The table lists the band gap, formation energy and volume per atom of 13 crystals of space group Pm that contain selenium, calculated with PBEsol in Quantum ESPRESSO. The mean atomic mass in the table follows from the formula and is not a calculated result.

```
crystal       band gap (eV)  formation energy (eV/atom)  mean atomic mass (u)  volume per atom (Å³)
Pb2SeSO6              2.918                       -1.21                    62                 15.02
Mg2Zn2Te2SeS          1.085                       -0.76                    68                 26.19
MgZn8CdSe10           1.137                       -0.69                    72                 23.21
Mg3HgSe4              1.131                       -0.95                    74                 26.82
Zn2Cd4Se3S3           0.751                       -0.61                    76                 24.50
TaNb2VSe10            0.000                       -0.34                    86                 26.72
Zn3HgSe4              0.402                       -0.53                    89                 23.82
ZnCd3Se4              0.569                       -0.57                    90                 26.63
In4TeSeS2             0.415                       -0.42                    91                 25.89
MgCd3Te2Se2           0.415                       -0.57                    97                 30.86
Cd2Hg8TeSeS8          0.000                       -0.25                   115                 26.50
Cd3HgTe2Se2           0.000                       -0.37                   119                 31.38
HgPb3Se4              0.000                       -0.31                   142                 32.83
```

Of all entries, HgPb3Se4 reaches the largest volume per atom (32.83 Å³), while Pb2SeSO6 shows the smallest (15.02 Å³). Where the volume per atom is larger, the mean atomic mass is mostly higher too. Counter to this tendency, the mean atomic mass of Mg3HgSe4 (74 u) is lower than that of In4TeSeS2 (91 u), even though the volume per atom of Mg3HgSe4 is larger (26.82 Å³ vs 25.89 Å³). Mg2Zn2Te2SeS and Zn3HgSe4 also depart from the tendency: Mg2Zn2Te2SeS has the larger volume per atom (26.19 Å³ against 23.82 Å³), yet its mean atomic mass is lower (68 u against 89 u). The volume per atom hardly separates Mg3HgSe4 (26.82 Å³) from Cd2Hg8TeSeS8 (26.50 Å³), while the mean atomic mass does: 74 u against 115 u.